Data for oxygen vacancies: calculated outward shift of the neighbours, defect formation energy and maximum gap near the Fermi level

The following data cover 8 oxygen vacancies. For each, the table gives the outward shift of the neighbours, defect formation energy and maximum gap near the Fermi level, calculated with PBEsol in the unnamed code.

```
crystal,crystal structure,defect,mean outward shift of neighbours (Å),defect formation energy (eV),max. gap near the Fermi level (eV)
ZnH2O2,–,"O vacancy, sheet, cell of 34 atoms",-1.122,3.42,2.276
ScTaPb2O6,Amm2,"O vacancy (next to 1 Ta), cell of 29 atoms",0.284,5.40,1.449
Ge2SnO6,C2,"O vacancy (site 3 of 3), cell of 35 atoms",-0.240,3.15,2.452
InCuO2,R-3m,"O vacancy, cell of 27 atoms",-0.405,3.72,1.195
Cd3Cu2Sn3O8,C2,"O vacancy (next to 1 Cu and 1 Sn), cell of 31 atoms",-0.322,2.97,0.360
Ca2GeO4,P2_1/c,"O vacancy (site 4 of 4), cell of 27 atoms",-0.397,3.65,2.954
GaInO3,Cm,"O vacancy (site 2 of 6), cell of 29 atoms",-0.308,2.60,1.867
LiH3C3N3ClO3,R3m,"O vacancy, cell of 27 atoms",-0.197,4.40,3.254
```

The largest maximum gap near the Fermi level in the table belongs to the O vacancy in LiH3C3N3ClO3 (3.254 eV). The smallest maximum gap near the Fermi level belongs to the O vacancy in Cd3Cu2Sn3O8 (0.360 eV). No clear connection between the defect formation energy and the maximum gap near the Fermi level can be seen in these data. The defect formation energy hardly differs between the O vacancy in InCuO2 and the O vacancy in Ca2GeO4, at 3.72 eV and 3.65 eV. Their maximum gaps near the Fermi level, 1.195 eV and 2.954 eV, differ clearly. These energies describe neutral defects, where atoms are exchanged with the pure elements.